## Crystals of four elements: bulk modulus and static permittivity

Below you'll find bulk modulus and static permittivity of 9 crystals of four elements, as calculated with LDA in the unnamed plane-wave code.

| crystal | bulk modulus (GPa) | static relative permittivity |
|---|---|---|
| Li3PSeS3 (Cm) | 37 | 7 |
| Li3PSe3S (Cm) | 34 | 8 |
| Mg2Zn3CdSe6 (P31m) | 60 | 9 |
| MgZnIn4O8 (F-43m) | 158 | 10 |
| Zn4TeSe2S (I-42m) | 70 | 10 |
| CaBiAsO6 (P312) | 113 | 12 |
| BaBiAsO6 (P312) | 101 | 12 |
| ThHfSi2O8 (I-4m2) | 209 | 13 |
| Y2ScGaN4 (R-3m) | 200 | 55 |

Mostly, the crystals with a higher bulk modulus also show a higher static permittivity. Not every crystal follows the trend. For MgZnIn4O8 the bulk modulus is 158 GPa, higher than the 101 GPa of BaBiAsO6, and still its static permittivity (10) is lower than that of BaBiAsO6 (12). For Li3PSeS3 the static permittivity is 7, the lowest in the set, whereas Y2ScGaN4 reaches 55, the highest.